Minimum direct gap and volume per atom of crystals that contain tantalum: calculated values

Calculations with PBE in the unnamed code gave the minimum direct gap and volume per atom of 10 crystals that contain tantalum, which the table reports.

| crystal | structure | minimum direct gap (eV) | volume per atom (Å³) |
|---|---|---|---|
| Mg4Ta2O9 | P-3c1 | 4.3 | 11.09 |
| TaCuO3 | Cmcm | 1.6 | 16.66 |
| ScTaO4 | P2/c | 4.1 | 11.91 |
| KSc2TaO6 | P4mm | 2.0 | 13.14 |
| Li2Ta2PbO7 | I4/mmm | 2.9 | 12.27 |
| TaVO5 | C2/m | 1.3 | 13.20 |
| Ba2TaGaO6 | P4/mmm | 1.8 | 13.63 |
| TaAgO3 | Cmcm | 1.9 | 17.79 |
| TaBiO4 | Pbcn | 3.1 | 14.61 |
| Ta2NbBiO10 | Amm2 | 1.2 | 18.11 |

In the table, the volume per atom of Ta2NbBiO10 (18.11 Å³) is the largest, and that of Mg4Ta2O9 (11.09 Å³) the smallest. In most cases, a larger volume per atom goes with a smaller minimum direct gap. Compared with TaVO5, TaAgO3 has a larger volume per atom (17.79 Å³ against 13.20 Å³) but a minimum direct gap that is larger (1.9 eV against 1.3 eV). This pair runs against the tendency. Measured volumes are usually slightly smaller than those from PBE, so the calculated densities are slightly low.